**Calculated effective hole mass, effective electron mass and band gap of crystals of space group P3m1 that contain phosphorus**

In this round I calculated effective hole mass, effective electron mass and band gap for 6 crystals of space group P3m1 that contain phosphorus using Quantum ESPRESSO 7.5 with PBEsol, and I list the values here. Before these calculations, the structures had been relaxed with PBE.

| crystal | hole mass (mₑ) | electron mass (mₑ) | band gap (eV) |
|---|---|---|---|
| B2PN | 0.32 | 0.41 | 0.3 |
| ScInPN | 0.31 | 0.88 | 0.7 |
| Al3AsP2 | 0.30 | 0.32 | 1.3 |
| B3SbAsP | 0.26 | 0.32 | 0.5 |
| Al3As2P | 0.26 | 0.32 | 1.3 |
| Ga3As2P | 0.08 | 0.03 | 0.5 |

The values of effective hole mass do not follow the band gap in any obvious way.